**Calculated volume per atom and density of states near the Fermi level of crystals of space group R-3m**

The table below lists the volume per atom and density of states near the Fermi level of 7 crystals of space group R-3m, and every value in it was calculated with PBE in GPAW.

| crystal | volume per atom (Å³) | DOS within 0.2 eV of the Fermi level (states/eV per atom) |
|---|---|---|
| GaTlTe2 | 30.0 | 0.261 |
| CaLi4CdSi2 | 17.3 | 0.210 |
| SrAg4As2 | 21.4 | 0.103 |
| Zn4GaAuOs2 | 14.6 | 0.373 |
| In2SeN | 18.6 | 0.249 |
| Zn6InBi | 20.0 | 0.360 |
| La2AlAgAu4 | 22.8 | 0.498 |

Sorting the table by density of states near the Fermi level leaves the values of volume per atom in no recognisable order, so the two appear unrelated in this set.